**Exercise on crystals that contain nickel: volume per atom and density**

Using VASP at the r2SCAN+rVV10 level, we computed the volume per atom and density of 13 crystals that contain nickel. The table collects these results. Unlike the other values, the mean atomic mass needs no calculation beyond the formula.

```
crystal              volume per atom (Å³)  density (g/cm³)  mean atomic mass (u)
KIn9Ni2 (P6/mmm)                   23.596             6.98                    99
Ni2Pt3Si3Ge2 (Cmmm)                14.664            10.56                    93
Co2NiPtGe4 (Pm)                    13.791             9.97                    83
Ni3Sn (Cu3Au type)                 12.467             9.82                    74
NiSe2 (CdI2 type)                  18.117             6.62                    72
Nb2Al3Ni (P6_3/mmc)                14.757             6.10                    54
CoNi7Si4 (P-3m1)                   10.535             7.65                    49
Al4CoNi2Cu (Pmmm)                  11.809             6.11                    43
Co3NiSi8 (Pm-3m)                   12.514             5.09                    38
CoNi3Si8 (R-3m)                    12.705             5.01                    38
CoNi4Si10 (I4/mmm)                 12.729             5.00                    38
NiO (P4/nmm)                       10.232             6.06                    37
NiO (rock salt)                     9.113             6.81                    37
```

The volume per atom ranges from 9.113 Å³ for NiO (rock salt) to 23.596 Å³ for KIn9Ni2. In most cases, the crystal with the larger volume per atom also has the higher mean atomic mass. Compare Co3NiSi8 with CoNi7Si4. Although Co3NiSi8 has the larger volume per atom of the two (12.514 Å³ against 10.535 Å³), its mean atomic mass of 38 u is lower than the 49 u of CoNi7Si4. Ni2Pt3Si3Ge2 (14.664 Å³) and Nb2Al3Ni (14.757 Å³) are close in volume per atom, yet they stand well apart in mean atomic mass, at 93 u and 54 u.